# Calculated density and volume per atom: crystals of space group P4/mmm

The table below collects the density and volume per atom for 11 crystals of space group P4/mmm, computed with PBE in the unnamed plane-wave code. The mean atomic mass column isn't a calculated result, since it simply follows from the formula.

| crystal | density (g/cm³) | volume per atom (Å³) | mean atomic mass (u) |
|---|---|---|---|
| Al5Co2Cu3 | 5.81 | 12.67 | 44.34 |
| CaMgHf2P4 | 5.83 | 19.40 | 68.16 |
| VCoSi2 | 5.84 | 11.81 | 41.51 |
| Ba2YNbO6 | 5.90 | 15.56 | 55.25 |
| Sn2AsP | 6.14 | 23.22 | 85.83 |
| Ba2MnSnO6 | 6.76 | 13.36 | 54.43 |
| CdAg2IN | 7.63 | 20.42 | 93.81 |
| Al2Ir | 7.90 | 17.25 | 82.06 |
| HfPbSO2 | 8.39 | 17.81 | 89.95 |
| ZrHfC2 | 9.52 | 12.81 | 73.43 |
| TaMo3 | 11.92 | 16.32 | 117.20 |

If we look down the volume per atom column, Sn2AsP has the largest volume per atom, 23.22 Å³, while VCoSi2 has the smallest volume per atom, 11.81 Å³. As a rough rule in this table, a higher mean atomic mass goes along with a larger volume per atom, with some exceptions. Take TaMo3 and CaMgHf2P4, though. The mean atomic mass of TaMo3 is higher, 117.20 u to 68.16 u, but its volume per atom, at 16.32 Å³, is smaller than the 19.40 Å³ of CaMgHf2P4.